## Crystals that contain oxygen and their band gaps

For 13 crystals that contain oxygen, band gaps were calculated with CP2K at the optB88-vdW level, and the results are collected below. Before these calculations, all structures were relaxed with PBE. Unlike the other columns, the mean atomic mass comes from the formula and not from the calculations.

```
crystal    structure  mean atomic mass (u)  band gap (eV)
SiO2          P6_222                 20.03            6.2
Al2O3         Pna2_1                 20.39            4.9
TiGe2O6           C2                 32.12            4.0
ZrTiO4        Pmn2_1                 33.85            2.1
AlInO3          Imma                 37.96            1.7
Sr2ZrTiO6       I4/m                 41.03            2.6
ZrHfTi2O8         Pm                 41.12            2.1
SiSn3O8         C2/m                 42.68            1.1
CaRh2O4       spinel                 44.27            1.2
In2O3           Ia-3                 55.53            0.9
ZrHfO4         I-4m2                 55.62            4.1
WO3             R-3c                 57.96            0.6
ZrHf4C4O         R3m                 86.92            0.0
```

Where the mean atomic mass is higher, the band gap is usually smaller. For ZrHfO4 and AlInO3, things go the other way: ZrHfO4 leads in mean atomic mass with 55.62 u against 37.96 u, but its band gap is larger, at 4.1 eV compared with 1.7 eV. Ranked by band gap, SiO2 stands at the top with 6.2 eV and ZrHf4C4O at the bottom with 0.0 eV. Close in mean atomic mass, at 55.53 u and 55.62 u, In2O3 and ZrHfO4 still lie well apart in band gap, with 0.9 eV and 4.1 eV.

Some of these crystals exist only on paper, and calculations like these do not tell whether all of them can be made.